The table lists lattice parameter a and minimum direct gap for 8 crystals of space group I-42d that contain sulfur, calculated with HSE06 in the unnamed code. Mean atomic masses are taken from the formulas, not from the calculations.

```
crystal	a (Å)	minimum direct gap (eV)	mean atomic mass (u)
InAuS2	5.8031	0.382	93.98
GaAuS2	5.6560	1.000	82.70
AlAuS2	5.6218	1.903	72.02
CuInS2	5.5511	1.291	60.62
NaInS2	6.3950	3.092	50.48
Ga2SiS	5.5521	2.184	49.90
GaCuS2	5.3653	2.146	49.35
ScCuS2	5.4563	2.532	43.16
```

The lattice parameter a is largest for NaInS2, at 6.3950 Å, and smallest for GaCuS2, at 5.3653 Å. The mean atomic mass and the lattice parameter a largely follow each other: a higher mean atomic mass usually comes with a larger lattice parameter a. An exception: the mean atomic mass of GaAuS2 is higher than that of NaInS2 (82.70 u against 50.48 u), whereas its lattice parameter a is smaller (5.6560 Å against 6.3950 Å). Replacing one element by the next in its group raises the lattice parameter a each time: AlAuS2 5.6218 Å, GaAuS2 5.6560 Å, InAuS2 5.8031 Å. Averaged over the 3 crystals that contain indium, the lattice parameter a is 5.9164 Å. For the rest it is 5.5303 Å.